This table holds calculated degree of spin polarisation near the Fermi level, mean nearest-neighbour distance and maximum atomic spin moment for 8 crystals of three elements. I ran the calculations in Quantum ESPRESSO at the PBEsol level.

\begin{tabular}{lrrrr}
\hline
crystal & structure & degree of spin polarisation (\%) & mean nearest-neighbour distance (Å) & max. spin moment of an atom (μB) \\
\hline
BaTi3O6 & R32 & 88.32 & 2.01 & 0.68 \\
TlCo2Se2 & I4/mmm & 24.52 & 2.51 & 0.79 \\
MnBeN2 & P6\_3/mmc & 97.61 & 1.90 & 0.98 \\
Ti2CrN3 & P-3m1 & 15.37 & 2.07 & 1.78 \\
Co2Ni3Pt3 & Pmmm & 67.59 & 2.54 & 1.92 \\
Mn2NiSi & F-43m & 27.33 & 2.42 & 2.55 \\
TiFeO3 & R-3 & 100.00 & 1.92 & 3.35 \\
FeNiF4 & Cmmm & 100.00 & 2.00 & 3.52 \\
\hline
\end{tabular}

I find that a higher degree of spin polarisation near the Fermi level usually goes with a smaller mean nearest-neighbour distance here. The tendency does not hold for Co2Ni3Pt3 and Ti2CrN3. The degree of spin polarisation near the Fermi level of Co2Ni3Pt3 is higher (67.59 % against 15.37 %), but its mean nearest-neighbour distance (2.54 Å) is larger than that of Ti2CrN3 (2.07 Å). In this table the largest mean nearest-neighbour distance belongs to Co2Ni3Pt3, with 2.54 Å, and the smallest mean nearest-neighbour distance to MnBeN2, with 1.90 Å.